We calculated band gaps for 6 crystals that contain tellurium. The runs used LDA in GPAW with local orbitals. Results are in the table. All geometries come from a prior relaxation with r2SCAN. Mean atomic mass comes from the chemical formula, not from the calculations.

| crystal | mean atomic mass (u) | band gap (eV) |
|---|---|---|
| SnBiSbTe4 (C2/m) | 137 | 0.000 |
| GeBiSbTe4 (C2/m) | 131 | 0.000 |
| Ga3In5Te8 (C2) | 113 | 0.179 |
| GaIn3Te3Se (Immm) | 109 | 0.000 |
| Mg3HgTe4 (P-43m) | 98 | 1.012 |
| AlCuTeS (P-4) | 63 | 1.001 |

With 1.012 eV and 1.001 eV, Mg3HgTe4 and AlCuTeS match in band gap. In mean atomic mass they differ, at 98 u and 63 u. Sorting by band gap roughly reverses the order by mean atomic mass. A larger band gap mostly means a lower mean atomic mass. Ga3In5Te8 and GaIn3Te3Se go against this. Ga3In5Te8 has the larger band gap (0.179 eV against 0.000 eV), yet its mean atomic mass is higher: 113 u against 109 u.